**Results for films with (100) faces: electron affinity, band gap and surface energy**

Using PBEsol in Quantum ESPRESSO 7.5, we computed the electron affinity, band gap and surface energy of 8 films with (100) faces. The table summarizes these results.

```
crystal	crystal structure	film	electron affinity (eV)	band gap (eV)	surface energy (J/m²)
SrLaGaO4(100)	I4mm	5.8 Å	2.06	2.244	1.231
LiLaSb2(100)	P4/nmm	6.5 Å	2.86	0.457	0.999
Ga2In3P5(100)	C2	13.5 Å	3.57	1.126	1.101
Cu2AgCl3(100)	I-4m2	3.8 Å	3.73	1.168	0.114
Ga2AsP(100)	P-4m2	13.7 Å	4.34	0.696	0.777
Ga5As4P(100)	Imm2	6.0 Å	4.90	0.183	0.776
MgZn3Hg2O6(100)	C2	15.2 Å	5.41	0.429	0.595
ScBS3(100)	I-4m2	6.8 Å	5.95	0.202	0.478
```

The band gap reaches its maximum of 2.244 eV for SrLaGaO4(100). Its minimum, 0.183 eV, belongs to Ga5As4P(100). We observe an inverse trend between the band gap and the electron affinity. Exceptions may occur. Cu2AgCl3(100) and LiLaSb2(100) run against this trend. Cu2AgCl3(100) has the larger band gap (1.168 eV against 0.457 eV). Yet its electron affinity is larger (3.73 eV against 2.86 eV).